Calculated density, Fermi velocity and mean nearest-neighbour distance are tabulated for 7 crystals of space group P3m1. Calculations were done with r2SCAN in VASP. No calculation was needed for the mean atomic mass, which follows directly from the formula.

| crystal | mean atomic mass (u) | density (g/cm³) | mean Fermi velocity (×10⁵ m/s) | mean nearest-neighbour distance (Å) |
|---|---|---|---|---|
| HfWB | 124.4 | 14.1 | 3.41 | 2.238 |
| CoIrMo2 | 110.8 | 12.9 | 3.99 | 2.635 |
| TaVCN | 64.5 | 10.6 | 3.18 | 2.141 |
| WGeC2 | 70.1 | 9.3 | 5.55 | 2.006 |
| NbAlN2 | 37.0 | 5.1 | 3.01 | 1.943 |
| AlCuO2 | 30.6 | 4.6 | 1.15 | 1.818 |
| BAsPN | 32.7 | 3.8 | 4.39 | 1.806 |

Of all entries, CoIrMo2 has the largest mean nearest-neighbour distance (2.635 Å) and BAsPN the smallest (1.806 Å). A tendency is seen: as the mean nearest-neighbour distance rises, the density mostly rises with it. The trend is not followed by CoIrMo2 and HfWB. The mean nearest-neighbour distance of CoIrMo2 is larger (2.635 Å, against 2.238 Å for HfWB), while the density of CoIrMo2, at 12.9 g/cm³, is lower than the 14.1 g/cm³ of HfWB.